The table below lists the density and density of states near the Fermi level of 9 crystals that contain molybdenum, as they were calculated with revPBE in the unnamed plane-wave code.

| crystal | density (g/cm³) | DOS within 0.2 eV of the Fermi level (states/eV per atom) |
|---|---|---|
| NbRuMo (P3m1) | 9.99 | 1.286 |
| NbWMo (P3m1) | 12.33 | 0.498 |
| WMoS6 (P4/mmm) | 3.76 | 0.678 |
| MoP (WC type) | 7.18 | 0.413 |
| Au7Mo (Im-3m) | 16.55 | 0.418 |
| NbAlMo (P3m1) | 7.15 | 0.531 |
| MoO2 (rutile) | 6.01 | 0.259 |
| NbCrMo (P3m1) | 8.67 | 0.620 |
| CrMoC2 (P4/mmm) | 7.25 | 0.472 |

Between the density and the density of states near the Fermi level, no clear relation could be made out for these crystals. The highest density of states near the Fermi level in the table was that of NbRuMo, 1.286 states/eV per atom, and the lowest was that of MoO2, 0.259 states/eV per atom. Crystals that contain niobium, of which there were 4, had a mean density of states near the Fermi level of 0.734 states/eV per atom, compared with 0.448 states/eV per atom for all others. With revPBE, volumes usually came out slightly larger than measured ones, which made the densities slightly too low.